# Calculated density and volume per atom for crystals of space group P2_1/c that contain oxygen

Calculations with PET-OMAD-S in UPET supplied the density and volume per atom for the 13 crystals of space group P2_1/c that contain oxygen listed here. The mean atomic mass is included for reference. It depends only on the formula and not on any calculation.

```
crystal    density (g/cm³)  volume per atom (Å³)  mean atomic mass (u)
BaPO3                  4.1                17.555                    43
V2O5                   3.1                13.987                    26
SiO2                   2.5                13.068                    20
LiYO2                  4.2                12.734                    32
ZrHfO4                 7.4                12.535                    56
NaCO2                  2.3                11.919                    17
ZrO2                   5.9                11.611                    41
HfO2                  10.3                11.329                    70
ScOF                   3.9                11.317                    27
ZrSiO4                 5.1                10.017                    31
MgSc2GeO6              4.7                 9.964                    28
TiO2                   4.6                 9.533                    27
LiBO2                  2.2                 9.294                    12
```

The largest volume per atom in the table belongs to BaPO3 (17.555 Å³), the smallest to LiBO2 (9.294 Å³). Within this set, volume per atom and mean atomic mass vary without an evident link. The sequence TiO2 9.533 Å³, ZrO2 11.611 Å³, HfO2 11.329 Å³ exchanges one element for the next one down its group, but the volume per atom changes direction along the way. Although their volumes per atom are almost equal (12.734 Å³ for LiYO2, 12.535 Å³ for ZrHfO4), the two differ markedly in mean atomic mass, at 32 u and 56 u.